Values for elastic constant C11, bulk modulus and refractive index of 12 crystals that contain niobium come from PBE calculations run in VASP.

| crystal | structure | C11 (GPa) | bulk modulus (GPa) | long-wavelength refractive index |
|---|---|---|---|---|
| Li2NbBiO6 | R-3 | 217 | 119 | 2.6 |
| NbCu3S4 | P-43m | 91 | 39 | 2.5 |
| Li2TaNbO6 | P4/m | 238 | 147 | 2.4 |
| Li2NbBiO6 | R3 | 152 | 63 | 2.4 |
| LiNbO3 | R3c | 185 | 105 | 2.3 |
| NbAg3S4 | P-43m | 52 | 23 | 2.2 |
| Ba2YNbO6 | Fm-3m | 265 | 135 | 2.2 |
| Ba2LuNbO6 | Fm-3m | 278 | 142 | 2.2 |
| YNbSi2O8 | I-4m2 | 352 | 191 | 2.1 |
| LiNbO3 | R-3 | 207 | 82 | 2.1 |
| CaNbAsO6 | P312 | 239 | 104 | 2.1 |
| Cs3NbO8 | I-42m | 53 | 24 | 1.7 |

The bulk modulus and the elastic constant C11 tend to move together: higher bulk modulus, higher elastic constant C11. Li2NbBiO6 (R-3) breaks the pattern relative to CaNbAsO6, with a higher bulk modulus (119 GPa vs 104 GPa) but a lower elastic constant C11 (217 GPa vs 239 GPa). Ba2YNbO6 and Li2TaNbO6 go against the trend too. The bulk modulus is higher for Li2TaNbO6 (147 GPa against 135 GPa), but the elastic constant C11 of Li2TaNbO6 is lower (238 GPa against 265 GPa). At 191 GPa, the bulk modulus of YNbSi2O8 is the highest here. The bulk modulus of NbAg3S4, 23 GPa, is the lowest.